Below are 12 crystals of space group P6_3/mmc with their band gap and density. The values come from calculations with PBEsol, run in VASP. The mean atomic mass is not a calculated result. It follows from the formula.

| crystal | band gap (eV) | density (g/cm³) | mean atomic mass (u) |
|---|---|---|---|
| H | 9.11 | 0.104 | 1.01 |
| KF | 5.41 | 2.122 | 29.05 |
| TiB | 0.00 | 3.490 | 29.34 |
| KCl | 4.76 | 1.637 | 37.27 |
| GaN | 1.43 | 6.213 | 41.87 |
| KBr | 4.20 | 2.255 | 59.50 |
| CaSe | 2.30 | 3.178 | 59.52 |
| RbBr | 4.07 | 2.761 | 82.69 |
| KI | 3.76 | 2.552 | 83.00 |
| Rb | 0.00 | 1.572 | 85.47 |
| SbSe2 | 0.00 | 6.273 | 93.23 |
| Cs | 0.00 | 2.043 | 132.91 |

The band gap and the mean atomic mass tend to move in opposite directions. A larger band gap mostly goes with a lower mean atomic mass. The tendency does not hold for RbBr and TiB. The band gap of RbBr is larger (4.07 eV, against 0.00 eV for TiB). Its mean atomic mass is higher (82.69 u, against 29.34 u). PBEsol tends to give band gaps below the measured ones.